Minimum optical phonon frequency, c-axis Drude plasma energy and c-axis product of resistivity and mean free path of crystals of three elements

Calculated minimum optical phonon frequency, c-axis Drude plasma energy and c-axis product of resistivity and mean free path for 6 crystals of three elements. Method r2SCAN, program unnamed.

| crystal | structure | min. optical phonon at Γ (cm⁻¹) | c-axis Drude plasma energy (eV) | c-axis product of resistivity and mean free path (×10⁻¹⁶ Ω m²) |
|---|---|---|---|---|
| InAg2Au | P3m1 | 43.5 | 7.44 | 12.79 |
| WMoSi | R3m | 47.4 | 7.02 | 5.62 |
| Pt2WMo | P4/mmm | 91.7 | 5.32 | 10.29 |
| AlCo2W | P4/mmm | 154.9 | 4.50 | 14.73 |
| CaAl2Ga2 | P-3m1 | 106.8 | 3.66 | 27.65 |
| ScNbC2 | R-3m | 186.3 | 3.28 | 29.76 |

ScNbC2 has the highest minimum optical phonon frequency in the table, 186.3 cm⁻¹. InAg2Au has the lowest, 43.5 cm⁻¹. Crystals with a higher c-axis Drude plasma energy mostly have a lower minimum optical phonon frequency. AlCo2W vs CaAl2Ga2: the c-axis Drude plasma energy of AlCo2W is higher (4.50 eV vs 3.66 eV), its minimum optical phonon frequency higher (154.9 cm⁻¹ vs 106.8 cm⁻¹). Contrary to the trend.